Results for crystals that contain rhenium: maximum atomic spin moments

We calculate the maximum atomic spin moments of 7 crystals that contain rhenium with r2SCAN in GPAW, and the table below gives the results. A relaxation with rev-vdW-DF2 provides the crystal structures for these calculations. We take the mean atomic mass from the formula, not from the calculations.

| crystal | max. spin moment of an atom (μB) | mean atomic mass (u) |
|---|---|---|
| LiAgReI6 (R3) | 2.25 | 118.0 |
| ReTe2 (CdI2 type) | 1.40 | 147.1 |
| ReSnSe4 (P2/m) | 1.35 | 103.5 |
| PdReSe2S2 (P3m1) | 1.15 | 85.8 |
| VReSe4 (P-6m2) | 0.91 | 92.2 |
| ReMoS4 (P-6m2) | 0.67 | 68.4 |
| TaReSe2S2 (P-6m2) | 0.57 | 98.2 |

As a tendency, the table pairs a larger maximum atomic spin moment with a higher mean atomic mass. PdReSe2S2 and TaReSe2S2 go against this tendency. The maximum atomic spin moment of PdReSe2S2 is larger (1.15 μB against 0.57 μB), yet its mean atomic mass is lower (85.8 u against 98.2 u). Averaged over the 3 crystals that contain sulfur, the maximum atomic spin moment is 0.80 μB, against 1.48 μB for the remaining crystals.